Calculations with PBE in SIESTA provided the band gaps of 12 crystals of space group R3m that contain tellurium, which are listed in the table below. All calculations start from structures relaxed beforehand with PBEsol. The mean atomic mass requires no calculation, since it is determined by the formula alone.

| crystal | mean atomic mass (u) | band gap (eV) |
|---|---|---|
| ZnCdTe2 | 108.2 | 1.00 |
| GeTe | 100.1 | 0.38 |
| Ge4SnTe4Se | 99.9 | 0.47 |
| CdNiTeSe | 94.4 | 0.00 |
| MnCdTeSe | 93.5 | 0.59 |
| CuRuTeSe | 92.8 | 0.00 |
| Rb2TeI3Cl3 | 87.3 | 1.85 |
| MgZnTe2 | 86.2 | 1.60 |
| CoCuTeSe | 82.3 | 0.00 |
| Zn2TeS | 72.6 | 0.57 |
| Zn5TeSe2S2 | 67.7 | 0.62 |
| TiBeTeC | 49.1 | 0.00 |

Within this set, the band gap does not follow the mean atomic mass in any clear way.